Screening of crystals that contain calcium: volume per atom and band gap

The 7 crystals that contain calcium considered here were each calculated with PBEsol, using VASP, and their volume per atom and band gap are collected in the table.

| crystal | volume per atom (Å³) | band gap (eV) |
|---|---|---|
| BaCaHf2O6 (Imm2) | 13.53 | 4.1 |
| CaLaPO (R-3m) | 22.13 | 1.9 |
| BaCa2Bi2 (Cmc2_1) | 36.29 | 0.0 |
| CaSn4O8 (R-3m) | 16.30 | 0.2 |
| CaAs2O6 (P-31m) | 11.61 | 3.5 |
| CaCO3 (Ama2) | 12.23 | 4.5 |
| Ca2ZrO4 (I4/mmm) | 14.24 | 3.0 |

The largest volume per atom in the table belongs to BaCa2Bi2, with 36.29 Å³. At the other end of the range lies CaAs2O6, with 11.61 Å³. Crystals with a larger volume per atom tend to have a smaller band gap, although the trend is not without exceptions. One departure from the trend concerns BaCaHf2O6 and CaAs2O6. With 13.53 Å³ against 11.61 Å³, BaCaHf2O6 has the larger volume per atom, but its band gap (4.1 eV) is larger than that of CaAs2O6 (3.5 eV).